### Volume per atom and lattice parameter c of crystals of space group I4/mmm that contain nitrogen

For 7 crystals of space group I4/mmm that contain nitrogen the calculated volume per atom and lattice parameter c are given below. The calculations used HISS and were run in the unnamed code.

```
crystal,volume per atom (Å³),c (Å)
Zr3C2N,12.5,13.9336
Hf3C2N,12.1,13.7889
ZrNb2CN2,11.1,13.3103
Nb2MoCN2,10.5,13.3016
TiNb2CN2,10.4,13.2644
Nb2VCN2,10.2,13.3836
Ti3C2N,9.6,12.7646
```

In most pairs of crystals, the one with the larger volume per atom also has the larger lattice parameter c. The tendency does not hold for Nb2MoCN2 and Nb2VCN2. Although Nb2MoCN2 has the larger volume per atom, 10.5 Å³ compared with 10.2 Å³, its lattice parameter c of 13.3016 Å is smaller than the 13.3836 Å of Nb2VCN2.